Calculated with PBEsol in Quantum ESPRESSO, the refractive index, mean nearest-neighbour distance and birefringence of 6 crystals of two elements are collected in the table below.

| crystal | structure | long-wavelength refractive index | mean nearest-neighbour distance (Å) | birefringence, extraordinary less ordinary index |
|---|---|---|---|---|
| TlCl | CsCl type | 2.427 | 3.257 | 0.000 |
| SrSe | rock salt | 2.324 | 3.098 | 0.000 |
| SnF2 | fluorite | 1.964 | 2.511 | 0.000 |
| ZnF2 | P3_121 | 1.500 | 1.902 | 0.010 |
| LiF | wurtzite | 1.377 | 1.864 | 0.005 |
| TiO2 | P6_222 | 1.908 | 1.807 | 0.035 |

Mean nearest-neighbour distance ranges from 1.807 Å for TiO2 up to 3.257 Å for TlCl. Mean nearest-neighbour distance and birefringence tend to move in opposite directions here, with some exceptions. Compare ZnF2 with LiF. The mean nearest-neighbour distance of ZnF2 is larger (1.902 Å against 1.864 Å), yet its birefringence (0.010) is higher than that of LiF (0.005).